Using MACE 0.3.16 with MACE-MPA-0, the mean nearest-neighbour distance and lattice parameter c were calculated for 9 crystals of the WC type that contain phosphorus. The table shows the results.

| crystal | mean nearest-neighbour distance (Å) | c (Å) |
|---|---|---|
| BiP | 2.95 | 3.8085 |
| AlP | 2.54 | 3.0801 |
| NbP | 2.52 | 3.3074 |
| TaP | 2.52 | 3.3162 |
| TiP | 2.51 | 3.2440 |
| WP | 2.46 | 3.2424 |
| MoP | 2.44 | 3.1422 |
| CrP | 2.30 | 2.8904 |
| BP | 2.22 | 2.7889 |

On the whole, the lattice parameter c is larger where the mean nearest-neighbour distance is larger. AlP goes against this tendency. Its mean nearest-neighbour distance is larger than that of TiP (2.54 Å against 2.51 Å), yet its lattice parameter c, 3.0801 Å, is smaller than the 3.2440 Å of TiP. For CrP 2.30 Å, MoP 2.44 Å, WP 2.46 Å, where a single element moves down its group, the mean nearest-neighbour distance rises every time. The mean nearest-neighbour distance ranges from 2.22 Å for BP to 2.95 Å for BiP.